Results for crystals of space group Pnma: density and lattice parameter b

The table lists the density and lattice parameter b of 6 crystals of space group Pnma, which we calculate with SCAN in VASP.

```
crystal  density (g/cm³)   b (Å)
BaO2                5.66  5.3641
Cs2O                5.13  5.3486
CsPbBr3             5.10  4.5665
RbPbBr3             5.01  4.5550
KPbBr3              4.89  4.5063
TiSi                4.30  3.6264
```

Every crystal keeps its place whether we sort by density or by lattice parameter b. Down the group, the lattice parameter b grows step by step: KPbBr3 4.5063 Å, RbPbBr3 4.5550 Å, CsPbBr3 4.5665 Å.